**Calculated mean nearest-neighbour distance and minimum optical phonon frequency of crystals of four elements**

All entries in the table below, the mean nearest-neighbour distance and minimum optical phonon frequency of 13 crystals of four elements, are results of calculations with PET-OMAD-S performed in UPET.

| crystal | mean nearest-neighbour distance (Å) | min. optical phonon at Γ (cm⁻¹) |
|---|---|---|
| CsBaInP2 (P-4m2) | 3.06 | -41.4 |
| CaPb2BiAs (P3m1) | 3.06 | 43.1 |
| TiAl8CuRh2 (Cmmm) | 2.56 | -35.1 |
| Sr2CuWS6 (Fm-3m) | 2.53 | -124.3 |
| InCuTeS (R3m) | 2.41 | 33.1 |
| HfAlWC (P-6m2) | 2.34 | 57.8 |
| Sc2AlGaN4 (C2/m) | 2.12 | 155.1 |
| YGa2InN4 (Cm) | 2.10 | -243.3 |
| SiGe2PbN4 (I-4) | 1.95 | -232.7 |
| YAl2Ga3N6 (Cm) | 1.93 | 90.3 |
| Sc3Al2BN6 (Cm) | 1.83 | -481.4 |
| HfSiGeN4 (I2_12_12_1) | 1.81 | -25.8 |
| V2AgBiO7 (C2) | 1.81 | 56.3 |

Of the crystals in the table, Sc2AlGaN4 has the highest minimum optical phonon frequency, at 155.1 cm⁻¹, and Sc3Al2BN6 the lowest, at -481.4 cm⁻¹. No clear connection between the minimum optical phonon frequency and the mean nearest-neighbour distance emerges from these data.

One point about the table is easily missed by newcomers: a negative frequency denotes an imaginary one, and an imaginary frequency means the structure cannot be stable in this form. Calculations of this kind do not tell us whether all of these crystals can be made, and some of them exist only on paper.